Calculated Fermi velocity, density of states near the Fermi level and maximum zone-centre phonon frequency without LO shift for crystals of space group P4/mmm

Calculations with AM05 in SIESTA were carried out for 10 crystals of space group P4/mmm, and the resulting Fermi velocity, density of states near the Fermi level and maximum zone-centre phonon frequency without LO shift are collected in the table.

<table>
<tr><th>crystal</th><th>mean Fermi velocity (×10⁵ m/s)</th><th>DOS within 0.2 eV of the Fermi level (states/eV per atom)</th><th>max. phonon at Γ, no LO shift (cm⁻¹)</th></tr>
<tr><td>Cu2AgRh</td><td>4.5</td><td>0.61</td><td>258</td></tr>
<tr><td>TaMoC2</td><td>7.1</td><td>0.44</td><td>615</td></tr>
<tr><td>NiCu2Ag</td><td>4.8</td><td>0.51</td><td>259</td></tr>
<tr><td>TaNbC2</td><td>8.7</td><td>0.32</td><td>619</td></tr>
<tr><td>CuPbO2</td><td>4.3</td><td>0.38</td><td>491</td></tr>
<tr><td>FeNi</td><td>4.6</td><td>0.64</td><td>309</td></tr>
<tr><td>AgMo</td><td>5.9</td><td>0.68</td><td>220</td></tr>
<tr><td>AlGaCo2</td><td>2.6</td><td>0.51</td><td>376</td></tr>
<tr><td>HfTaC2</td><td>8.1</td><td>0.26</td><td>648</td></tr>
<tr><td>MgIn</td><td>13.2</td><td>0.39</td><td>214</td></tr>
</table>

A higher maximum zone-centre phonon frequency without LO shift mostly goes together with a lower density of states near the Fermi level in this table. Exceptions exist, such as FeNi compared with MgIn. The maximum zone-centre phonon frequency without LO shift of FeNi (309 cm⁻¹) is higher than that of MgIn (214 cm⁻¹), but its density of states near the Fermi level (0.64 states/eV per atom) is higher than 0.39 states/eV per atom.